Calculated density, formation energy, mean nearest-neighbour distance and density of states near the Fermi level of crystals that contain copper

The table that follows gathers 9 crystals that contain copper together with their density, formation energy, mean nearest-neighbour distance and density of states near the Fermi level. The values are not measured but calculated, with PBEsol as implemented in VASP.

| crystal | density (g/cm³) | formation energy (eV/atom) | mean nearest-neighbour distance (Å) | DOS within 0.2 eV of the Fermi level (states/eV per atom) |
|---|---|---|---|---|
| Al4CuW (I4/mmm) | 5.62 | −0.1075 | 2.5810 | 0.15 |
| InCuAgAu (P3m1) | 11.89 | 0.0767 | 2.7386 | 0.23 |
| InCu2Au2 (P3m1) | 13.21 | 0.0945 | 2.6785 | 0.29 |
| NiCu2Ag3Sb2 (Amm2) | 9.57 | 0.0824 | 2.6949 | 0.36 |
| Al5Ni2Cu (Pm) | 4.95 | −0.3084 | 2.4729 | 0.36 |
| NiCu2Sn (Pmn2_1) | 9.53 | −0.1004 | 2.5630 | 0.44 |
| NiCu4Ag (R-3m) | 8.04 | 0.5151 | 2.3545 | 0.47 |
| ZnCu3O4 (Pmm2) | 6.21 | −0.7111 | 1.9652 | 0.53 |
| ScCu (CsCl type) | 5.43 | −0.2606 | 2.7833 | 0.68 |

No crystal in the table exceeds NiCu4Ag in formation energy (0.5151 eV/atom), and none falls below ZnCu3O4 (−0.7111 eV/atom). On the whole, crystals with a higher density also have a higher formation energy, although the rule is not without exceptions. Consider InCuAgAu and NiCu4Ag. The density is 11.89 g/cm³ for InCuAgAu and 8.04 g/cm³ for NiCu4Ag, so InCuAgAu has the higher density. Its formation energy, however, is lower: 0.0767 eV/atom, as against 0.5151 eV/atom. The mean formation energy is 0.2247 eV/atom for the 3 crystals that contain silver and −0.2322 eV/atom for all the others.